**Crystals that contain phosphorus: minimum optical phonon frequency and Young's modulus**

For 15 crystals that contain phosphorus, the minimum optical phonon frequency and Young's modulus given here were computed with PET-OMat-S, using UPET.

| crystal | structure | min. optical phonon at Γ (cm⁻¹) | Young's modulus (GPa) |
|---|---|---|---|
| Si3P4 | P6_3/m | −114 | 81 |
| Ba2Pd4Bi3P | P4mm | 34 | 53 |
| AlIn5P6 | P3m1 | 35 | 84 |
| Li2AgP | P6_3/mmc | 45 | 79 |
| Al5GaSbP5 | Cm | 60 | 104 |
| Cu2SiSnP4 | I-4 | 91 | 62 |
| Hf3CoNi2P3 | Amm2 | 100 | 192 |
| MnFeNi2P2 | Pmn2_1 | 102 | 173 |
| IrGeP | Pmn2_1 | 109 | 249 |
| Mn3CoNi2P3 | Amm2 | 140 | 198 |
| Fe2Ni2AsP | R-3m | 140 | 169 |
| GaB5P6 | P31m | 150 | 279 |
| B4PN3 | Pm | 271 | 557 |
| NbFeP | half-Heusler | 284 | 258 |
| NbP | WC type | 341 | 288 |

At 557 GPa, the Young's modulus of B4PN3 is the highest listed, whereas that of Ba2Pd4Bi3P, at 53 GPa, is the lowest. There is a broad tendency for the minimum optical phonon frequency to follow the Young's modulus, so that a higher Young's modulus mostly comes with a higher minimum optical phonon frequency. Compare AlIn5P6 with Cu2SiSnP4. The former has the higher Young's modulus, 84 GPa against 62 GPa, but its minimum optical phonon frequency is lower, 35 cm⁻¹ against 91 cm⁻¹. A similar exception holds for Hf3CoNi2P3 compared with Fe2Ni2AsP: with 192 GPa against 169 GPa, Hf3CoNi2P3 has the higher Young's modulus, but its minimum optical phonon frequency is lower, at 100 cm⁻¹ as opposed to 140 cm⁻¹ for Fe2Ni2AsP.

Imaginary phonon frequencies are written as negative numbers in this table, and any such entry means that the structure is not stable in this form.